Computed maximum atomic spin moment and gap between filled and empty levels of point defects in crystals that contain boron

This table collects maximum atomic spin moment and gap between filled and empty levels for 9 point defects in crystals that contain boron, each calculated with r2SCAN in VASP.

```
crystal	crystal structure	defect	max. spin moment of an atom (μB)	gap between filled and empty levels (eV)
Ba2MgB2O6	R-3m	12.5% Si	0.18	1.86
Al2GaBAs4	Cm	Al vacancy (site 2 of 2), cell of 31 atoms	0.32	0.00
FeBO3	R-3c	B-on-Fe antisite, cell of 40 atoms	4.12	1.61
ScBO3	R-3c	8.33% N	0.57	1.78
BPO4	I-4	P vacancy, cell of 29 atoms	0.20	0.00
NaMgBO3	C2/c	16.7% Ge	0.33	1.37
Mg3BN3	P6_3/mmc	25% Ge	0.20	0.00
AlBN2	Pmc2_1	Pb-doped, cell of 32 atoms	0.21	0.44
KBe2BO3F2	R32	Cl-doped, cell of 36 atoms	0.30	2.38
```

In this table, gap between filled and empty levels and maximum atomic spin moment show no clear relation. Maximum atomic spin moment ranges from 0.18 μB for Ba2MgB2O6 with 12.5% Si up to 4.12 μB for the B-on-Fe antisite in FeBO3.